### Crystals of space group Pmmm that contain platinum: lattice parameter a, longitudinal speed of sound and Young's modulus

Below are the lattice parameter a, longitudinal speed of sound and Young's modulus of 7 crystals of space group Pmmm that contain platinum. All values come from calculations with r2SCAN in the unnamed code.

```
crystal       a (Å)  longitudinal speed of sound (km/s)  Young's modulus (GPa)
NiPtW2       2.6808                                 4.8                  260.5
AgPtW3Mo3    3.9646                                 5.3                  295.5
Nb3AgPtW3    3.4024                                 4.7                  160.0
Al4NiPtIrRu  3.0248                                 5.8                  260.8
Al4NiPt2Ru   3.1147                                 5.4                  190.5
VPdPt        2.7187                                 5.2                  265.1
Ta3AgPtW3    3.4346                                 4.5                  210.1
```

Across this set, the longitudinal speed of sound does not follow the lattice parameter a in any clear way. The 3 crystals that contain silver have a mean lattice parameter a of 3.6005 Å, the others one of 2.8847 Å.